## Computed density of states near the Fermi level and work function, films with (100) faces

Given: the density of states near the Fermi level and work function of 9 films with (100) faces, as calculated with PW91 in VASP 6.6.1. The structures had been relaxed beforehand with a different method, PBEsol.

| crystal | crystal structure | film | DOS within 0.2 eV of the Fermi level (states/eV per atom) | work function (eV) |
|---|---|---|---|---|
| ZrCo2Si2(100) | I4/mmm | 7.4 Å | 1.0 | 4.53 |
| ScAu2(100) | I4/mmm | 8.8 Å | 0.6 | 3.98 |
| NiGe(100) | Pnma | 10.6 Å | 0.4 | 4.68 |
| PtSi(100) | – | 11 Å, Si at the surface | 0.3 | 4.97 |
| HfNi2Si2(100) | I4/mmm | 7.4 Å | 0.8 | 4.70 |
| LuNi2B2C(100) | I4/mmm | 3.4 Å | 0.5 | 4.59 |
| NiPtSiGe(100) | Pmn2_1 | 7.0 Å | 0.5 | 4.81 |
| Si3C(100) | Pmn2_1 | 8.4 Å | 0.2 | 4.88 |
| CoNiSiGe(100) | P2_1 | 13.5 Å | 0.5 | 4.62 |

The work function ranges from 3.98 eV for ScAu2(100) to 4.97 eV for PtSi(100). As a tendency, the density of states near the Fermi level is lower where the work function is larger.

An exception: HfNi2Si2(100) has a larger work function than LuNi2B2C(100) (4.70 eV against 4.59 eV), and still its density of states near the Fermi level of 0.8 states/eV per atom is higher than that of LuNi2B2C(100), 0.5 states/eV per atom. Split the table: 6 crystals contain silicon, with a mean work function of 4.75 eV. The others average 4.42 eV.